Results for crystals that contain silicon: minimum direct gaps

The table lists minimum direct gaps for 16 crystals that contain silicon, calculated with rev-vdW-DF2 in VASP. These calculations use structures relaxed with r2SCAN. The mean atomic mass is not a calculated result but follows from the formula.

| crystal | mean atomic mass (u) | minimum direct gap (eV) |
|---|---|---|
| SiGe3 (P3m1) | 61 | 0.146 |
| Si4Sn (I-4m2) | 46 | 0.215 |
| CdAg2SiSe4 (I-42m) | 84 | 0.333 |
| Si3Sn (C2/m) | 51 | 0.340 |
| SiGe4 (C2/m) | 64 | 0.512 |
| Si4Ge (I-4m2) | 37 | 0.513 |
| Si11Ge (P3m1) | 32 | 0.928 |
| SiTe2 (I-42d) | 94 | 1.493 |
| SiGeSnO6 (P1) | 35 | 3.142 |
| SiGeO4 (P2_1/c) | 27 | 3.175 |
| SiS2 (I-42d) | 31 | 3.287 |
| SiGeO4 (P321) | 27 | 3.924 |
| Si2GeO6 (C222) | 25 | 4.709 |
| Si2GeO6 (C2) | 25 | 4.965 |
| SiO2 (I-42d) | 20 | 5.666 |
| SiO2 (P6_222) | 20 | 5.717 |

A higher mean atomic mass mostly goes with a smaller minimum direct gap. One case against the tendency is SiTe2 versus Si4Sn: mean atomic mass 94 u against 46 u, but minimum direct gap 1.493 eV against 0.215 eV, so the minimum direct gap of SiTe2 is larger. For the 7 entries that contain oxygen, the mean minimum direct gap comes to 4.471 eV, compared with 0.863 eV for the rest. The minimum direct gap spans from 0.146 eV for SiGe3 to 5.717 eV for SiO2 (P6_222).